The minimum direct gap, electron affinity, ionisation energy and surface energy of 20 films that contain aluminium were computed with Quantum ESPRESSO 7.5, using PBEsol, and are shown in the following table.

```
crystal,crystal structure,film,minimum direct gap (eV),electron affinity (eV),ionisation energy (eV),surface energy (J/m²)
Li4TaAlO6(010),Amm2,5.2 Å,3.3,1.967,5.152,0.53
Li3Al2GaO6(100),C2/m,13.0 Å,2.5,2.570,5.049,2.10
Al2O3(11-20),R-3,4.8 Å,3.6,3.505,7.028,1.61
Al2GaSbAs2(11-20),P3m1,4.1 Å,1.7,3.755,5.342,0.54
AlGa2As2P(11-20),P3m1,4.0 Å,1.9,3.764,5.480,0.63
AlAs(11-20),wurtzite,4.0 Å,2.1,3.777,5.748,0.65
Al4InAs3P2(11-20),R3m,4.0 Å,2.0,3.780,5.684,0.64
AlGaAsP(010),Pmc2_1,6.8 Å,1.3,4.029,5.170,0.60
AlGaSbP(11-20),P3m1,12.3 Å,0.7,4.069,4.745,0.44
AlGaInAs3(010),Imm2,8.2 Å,1.1,4.086,5.027,0.66
Ga3AlN4(010),Cm,4.7 Å,1.5,4.109,5.588,2.09
Al2GaInN4(11-20),P3m1,6.5 Å,1.4,4.161,5.567,1.72
AlIn5As6(010),Cm,12.8 Å,0.7,4.211,4.938,0.55
AlGa4N5(100),I-4,3.5 Å,1.2,4.300,5.335,2.76
Al2PN(11-20),R3m,8.6 Å,0.9,4.375,4.992,0.54
Al2GaAs2P(010),Imm2,17.8 Å,1.5,4.377,5.263,0.84
Al5As4P(100),I-4,13.4 Å,0.5,4.482,4.824,1.39
Al2SbP(11-20),R3m,14.4 Å,0.8,4.554,4.833,0.61
AlIn4Sb3As2(010),Cm,6.7 Å,0.6,4.600,4.803,0.52
AlInCdO4(11-20),R3m,6.6 Å,1.4,4.811,6.149,0.92
```

The ionisation energy ranges from 4.745 eV for AlGaSbP(11-20) to 7.028 eV for Al2O3(11-20). If one sorts the crystals by minimum direct gap, the ionisation energy mostly increases along with it: a larger minimum direct gap tends to come with a higher ionisation energy. The tendency does not hold for Li4TaAlO6(010) and AlInCdO4(11-20). With 3.3 eV against 1.4 eV, Li4TaAlO6(010) has the larger minimum direct gap, but with 5.152 eV against 6.149 eV, its ionisation energy is lower. Likewise, Li3Al2GaO6(100) does not follow the tendency when set beside Al2GaInN4(11-20). Although Li3Al2GaO6(100) has a larger minimum direct gap than Al2GaInN4(11-20) (2.5 eV and 1.4 eV), its ionisation energy is lower, at 5.049 eV against 5.567 eV for Al2GaInN4(11-20). Averaged over the 4 crystals that contain oxygen, the ionisation energy is 5.845 eV. The remaining crystals give a mean of 5.209 eV.